# Computed distance to the site's neighbours, change in volume per atom and density of states near the Fermi level in point defects in crystals that contain nitrogen

For 9 point defects in crystals that contain nitrogen I calculated the distance to the site's neighbours, change in volume per atom and density of states near the Fermi level with PBE, using VASP 6.6.1, and the following table sets out the results.

```
crystal,crystal structure,defect,mean distance to neighbours (Å),change in volume (%),DOS within 0.4 eV of the Fermi level (states/eV per atom)
Zr2CN,P4/mmm,16.7% Hf,2.333,-0.70,0.3
HfNbN2,P-6m2,11.1% W,2.179,-0.34,0.4
HfN,NiAs type,"12.5% Zr, −3% biaxial strain in the (0001) plane",2.258,0.16,0.3
Zr3HfTi2N6,Amm2,16.7% O,2.295,0.20,0.4
Ta2NbN3,P-6,16.7% Zr,2.110,1.03,0.1
Ta2Nb4C3N3,P3m1,11.1% Si,2.402,2.78,0.4
TiNbCN,R3m,25% Cl,2.438,6.71,0.4
MoN,P6_3/mmc,25% Sn,2.701,14.95,0.3
Zr2HfTi2N5,I4/mmm,10% Cl,3.047,18.51,0.4
```

As a rough rule, the larger the change in volume per atom, the larger the distance to the site's neighbours, with some exceptions. Compare Ta2NbN3 with 16.7% Zr and Zr2CN with 16.7% Hf. The change in volume per atom is 1.03 % for Ta2NbN3 with 16.7% Zr and -0.70 % for Zr2CN with 16.7% Hf, the distance to the site's neighbours 2.110 Å and 2.333 Å. Here the crystal with the larger change in volume per atom has the smaller distance to the site's neighbours, contrary to the trend. The 3 crystals that contain titanium have a mean distance to the site's neighbours of 2.593 Å, the others one of 2.330 Å.